## Crystals that contain aluminium, density, effective hole mass, volume per atom and formation energy

This table holds calculated density, effective hole mass, volume per atom and formation energy for 15 crystals that contain aluminium. The method was r2SCAN, and the program was VASP 6.6.1.

```json
[
  {"crystal": "LaLuAl2O6 (Fm-3m)", "density (g/cm³)": 7.459, "hole mass (mₑ)": 0.80, "volume per atom (Å³)": 10.33, "formation energy (eV/atom)": -3.56},
  {"crystal": "CsKAl2F8 (P-4m2)", "density (g/cm³)": 2.982, "hole mass (mₑ)": 4.64, "volume per atom (Å³)": 17.54, "formation energy (eV/atom)": -3.53},
  {"crystal": "Ca2TaAlO6 (P4/mmm)", "density (g/cm³)": 5.511, "hole mass (mₑ)": 1.21, "volume per atom (Å³)": 11.57, "formation energy (eV/atom)": -3.31},
  {"crystal": "ScAl2BiO6 (P-3m1)", "density (g/cm³)": 5.824, "hole mass (mₑ)": 1.33, "volume per atom (Å³)": 11.52, "formation energy (eV/atom)": -2.83},
  {"crystal": "YSc2Al3N6 (Amm2)", "density (g/cm³)": 4.460, "hole mass (mₑ)": 0.48, "volume per atom (Å³)": 10.67, "formation energy (eV/atom)": -1.55},
  {"crystal": "Sc3Al2GaN6 (Pmm2)", "density (g/cm³)": 4.679, "hole mass (mₑ)": 0.45, "volume per atom (Å³)": 10.13, "formation energy (eV/atom)": -1.54},
  {"crystal": "Al5BN6 (P3m1)", "density (g/cm³)": 3.278, "hole mass (mₑ)": 0.81, "volume per atom (Å³)": 9.70, "formation energy (eV/atom)": -1.46},
  {"crystal": "Sc2Al3InN6 (Cm)", "density (g/cm³)": 5.030, "hole mass (mₑ)": 0.77, "volume per atom (Å³)": 10.17, "formation energy (eV/atom)": -1.34},
  {"crystal": "GaAlP2 (P-4m2)", "density (g/cm³)": 3.230, "hole mass (mₑ)": 0.30, "volume per atom (Å³)": 20.39, "formation energy (eV/atom)": -0.63},
  {"crystal": "InAlN2 (C2/m)", "density (g/cm³)": 6.670, "hole mass (mₑ)": 0.59, "volume per atom (Å³)": 10.57, "formation energy (eV/atom)": -0.52},
  {"crystal": "Al6Sb3As2P (Pm)", "density (g/cm³)": 3.827, "hole mass (mₑ)": 0.24, "volume per atom (Å³)": 25.60, "formation energy (eV/atom)": -0.41},
  {"crystal": "AlGa2SbAs2 (Imm2)", "density (g/cm³)": 4.878, "hole mass (mₑ)": 0.14, "volume per atom (Å³)": 24.85, "formation energy (eV/atom)": -0.38},
  {"crystal": "AlGaInSbAs2 (Pm)", "density (g/cm³)": 5.005, "hole mass (mₑ)": 0.13, "volume per atom (Å³)": 26.72, "formation energy (eV/atom)": -0.36},
  {"crystal": "AlGa3Sb3P (R3m)", "density (g/cm³)": 4.929, "hole mass (mₑ)": 0.13, "volume per atom (Å³)": 26.63, "formation energy (eV/atom)": -0.27},
  {"crystal": "Al2Ga3Sb5 (C2)", "density (g/cm³)": 4.965, "hole mass (mₑ)": 0.12, "volume per atom (Å³)": 29.16, "formation energy (eV/atom)": -0.24}
]
```

The effective hole mass is largest for CsKAl2F8 and smallest for Al2Ga3Sb5. As a rule, though not in every case, the crystals with a higher formation energy have a smaller effective hole mass.

The tendency fails for ScAl2BiO6 and LaLuAl2O6: formation energy -2.83 eV/atom against -3.56 eV/atom, effective hole mass 1.33 mₑ against 0.80 mₑ. The crystal with the higher formation energy, ScAl2BiO6, has the larger effective hole mass. Effective hole mass values of 0.81 mₑ for Al5BN6 and 0.48 mₑ for YSc2Al3N6 give another exception: the effective hole mass of Al5BN6 is larger, although its formation energy is higher (-1.46 eV/atom against -1.55 eV/atom). Averaged over the 6 crystals that contain gallium, the effective hole mass is 0.21 mₑ, against 1.21 mₑ for the rest. These calculations do not show whether all of these crystals can be made, and some exist only on paper.